Crystals of two elements and their effective hole mass and minimum direct gap

This table covers 13 crystals of two elements. Their effective hole mass and minimum direct gap were calculated with GLLB-SC using GPAW. Structural relaxation preceded these calculations and was done with r2SCAN+D3(BJ). The column of mean atomic masses is taken from the formulas and not from the calculations.

| crystal | structure | hole mass (mₑ) | minimum direct gap (eV) | mean atomic mass (u) |
|---|---|---|---|---|
| PBr3 | P6_3 | 4.549 | 4.899 | 68 |
| BeCl2 | Ibam | 3.141 | 10.576 | 27 |
| BiBr3 | P6_322 | 1.815 | 3.680 | 112 |
| ScCl3 | R-3 | 1.624 | 6.493 | 38 |
| PBr2 | P-1 | 1.571 | 3.355 | 64 |
| PbI2 | P6_3mc | 1.089 | 3.785 | 154 |
| MoSe2 | P6_3/mmc | 0.968 | 1.765 | 85 |
| ZrS2 | CdI2 type | 0.892 | 2.682 | 52 |
| ZrI4 | P2/c | 0.714 | 3.103 | 120 |
| GaS | P-6m2 | 0.530 | 2.969 | 51 |
| AlSe | C2/m | 0.515 | 3.359 | 53 |
| HgI2 | P4_2/nmc | 0.500 | 2.101 | 151 |
| GaSe | P-6m2 | 0.329 | 1.755 | 74 |

Crystals with a larger minimum direct gap tend to have a larger effective hole mass as well. Against the trend, AlSe combines a larger minimum direct gap than MoSe2 (3.359 eV versus 1.765 eV) with a smaller effective hole mass (0.515 mₑ versus 0.968 mₑ).

Between GaSe, at 0.329 mₑ, and PBr3, at 4.549 mₑ, lie all other effective hole masses of the table. Split by whether they contain bromine, the crystals give mean effective hole masses of 2.645 mₑ for the 3 that do and 1.030 mₑ for the others.